We calculated the mean nearest-neighbour distance, density and formation energy for 13 crystals of space group Fm-3m using PET-OMat-S in UPET, and the results are gathered in the table. Unlike the other columns, the mean atomic mass comes from the formula alone and needs no calculation.

```
crystal     mean atomic mass (u)  mean nearest-neighbour distance (Å)  density (g/cm³)  formation energy (eV/atom)
Li2MgZnH6                   11.0                                1.959             1.83                       -0.06
AlFe6BiN2                   59.9                                2.105             8.46                        0.02
VFeNi6                      57.4                                2.506             8.56                       -0.12
TaNi3                       89.3                                2.531            11.87                       -0.18
FeCo6Pt                     75.6                                2.549            10.72                       -0.02
Rb2SnCl6                    55.8                                2.744             2.92                       -1.68
Ti3Ta                       81.1                                2.824             7.77                        0.09
K2AuSbCl6                   61.0                                2.885             3.32                       -1.27
CdAu3                      175.8                                2.895            15.64                       -0.11
Au3Sn                      177.4                                2.951            14.89                       -0.03
Cs2InBiCl6                  80.2                                3.025             3.51                       -1.59
CsRbCd2Br6                  92.3                                3.034             4.35                       -1.36
Hf3Sn                      163.5                                3.040            12.56                       -0.02
```

The highest density in the table belongs to CdAu3, at 15.64 g/cm³. At the other end, Li2MgZnH6 has the lowest density, at 1.83 g/cm³. Looking down the table, you will see that a higher mean atomic mass mostly comes with a higher density, although not in every case. There are exceptions, VFeNi6 among them. Its density (8.56 g/cm³) is higher than that of Cs2InBiCl6 (3.51 g/cm³), while its mean atomic mass (57.4 u) is lower than that of Cs2InBiCl6 (80.2 u). Cs2InBiCl6 is the less dense of the two even though its atoms are heavier than those of VFeNi6. The reason is that they take up more room, 37.9 Å³ per atom against 11.1 Å³, and density is mean atomic mass divided by volume per atom. If you separate out the 3 crystals that contain chlorine, their mean density comes to 3.25 g/cm³. The remaining crystals have a mean of 9.67 g/cm³.